**How crystals that contain tin compare in elastic constant C11, Young's modulus and elastic constant C12**

Calculations with r2SCAN in the unnamed plane-wave code supply the elastic constant C11, Young's modulus and elastic constant C12 of 10 crystals that contain tin, which the following table sets side by side.

| crystal | C11 (GPa) | Young's modulus (GPa) | C12 (GPa) |
|---|---|---|---|
| Zr2GeSnO8 (I-42m) | 398 | 201.64 | 168.0 |
| CaSn2PbO6 (P4/mmm) | 321 | 236.82 | 97.6 |
| SnPbO3 (cubic perovskite) | 305 | 235.85 | 104.1 |
| CaSn3S4 (Pm-3m) | 141 | 82.76 | 18.6 |
| SnSe (rock salt) | 136 | 79.45 | 11.7 |
| SnSiO4 (F-43m) | 133 | 66.37 | 108.7 |
| CaSn3Se3S (Pm-3m) | 132 | 76.61 | 15.6 |
| SiSn (P-6m2) | 127 | 101.94 | 37.5 |
| KSnSb (P6_3mc) | 49 | 37.06 | 15.3 |
| RbSnI3 (cubic perovskite) | 42 | 21.11 | 5.0 |

Crystals with a higher Young's modulus mostly have a higher elastic constant C11 as well. With a Young's modulus of 101.94 GPa, SiSn outranks SnSe at 79.45 GPa. Its elastic constant C11, however, comes out lower: 127 GPa for SiSn against 136 GPa for SnSe. On average, the Young's modulus comes to 185.17 GPa for the 4 crystals that contain oxygen and to 66.49 GPa for the rest. Whether every one of these crystals can be made is a question such calculations leave open. Some exist only on paper.